The table lists densities of states near the Fermi level for 15 crystals that contain carbon, calculated with revTPSS in VASP. Before these calculations, each structure was relaxed with r2SCAN. The formula alone gives the mean atomic mass. It is not a calculated result.

| crystal | structure | DOS within 0.2 eV of the Fermi level (states/eV per atom) | mean atomic mass (u) |
|---|---|---|---|
| GePb2C | Cm | 0.166 | 124.8 |
| Ta2CN | I4_1/amd | 0.425 | 97.0 |
| Ta2Nb2CN3 | I4/mmm | 0.457 | 75.2 |
| TiTa2W2C5 | C2/m | 0.330 | 83.8 |
| TaNbC2 | C2/m | 0.434 | 74.5 |
| La3Zr3In2C2 | P-4m2 | 0.549 | 94.4 |
| ScZrInC | P-6m2 | 0.599 | 65.8 |
| TiVCN | P4mm | 0.545 | 31.2 |
| Zr2Ti2CN3 | R3m | 0.349 | 41.5 |
| Ca3Zr3In2C2 | P-4m2 | 0.350 | 64.8 |
| TiMoCN | P4mm | 0.539 | 42.5 |
| Ti5Al2C3 | R-3m | 0.310 | 32.9 |
| TiMoSiC | R3m | 0.762 | 46.0 |
| Na3Zr3In2C2 | P-4m2 | 0.568 | 59.6 |
| Ta2CN | P3m1 | 0.593 | 97.0 |

The density of states near the Fermi level is highest for TiMoSiC (0.762 states/eV per atom) and lowest for GePb2C (0.166 states/eV per atom). Density of states near the Fermi level and mean atomic mass show no clear relation in this table. For La3Zr3In2C2 the density of states near the Fermi level is 0.549 states/eV per atom and the mean atomic mass 94.4 u, for TiVCN they are 0.545 states/eV per atom and 31.2 u. Similar density of states near the Fermi level, clearly different mean atomic mass.